## Crystals of space group Fm-3m: minimum direct gap and effective hole mass

For 6 crystals of space group Fm-3m, the minimum direct gap and effective hole mass given here were computed at the PBE level using SIESTA. The crystal structures used here had previously been relaxed with PBEsol. The mean atomic mass is not a calculated result but follows directly from the chemical formula.

```
crystal    minimum direct gap (eV)  hole mass (mₑ)  mean atomic mass (u)
LaNbSn2O6                     1.27            0.46                  56.5
Sr2ZrPbO6                     2.64            1.29                  57.0
Ba2TaAlO6                     3.59            1.14                  57.9
LaNbPb2O6                     1.66            0.54                  74.2
K2ScTlBr6                     2.76            0.59                  80.7
TaPb2BiO6                     0.96            0.32                  90.0
```

There is a general tendency for the effective hole mass to increase along with the minimum direct gap, with some departures from it. The trend does not hold for Ba2TaAlO6 and Sr2ZrPbO6. Although the minimum direct gap of Ba2TaAlO6 is larger (3.59 eV compared with 2.64 eV), its effective hole mass of 1.14 mₑ is smaller than the 1.29 mₑ of Sr2ZrPbO6. The effective hole mass is largest for Sr2ZrPbO6 and smallest for TaPb2BiO6, with values of 1.29 mₑ and 0.32 mₑ respectively.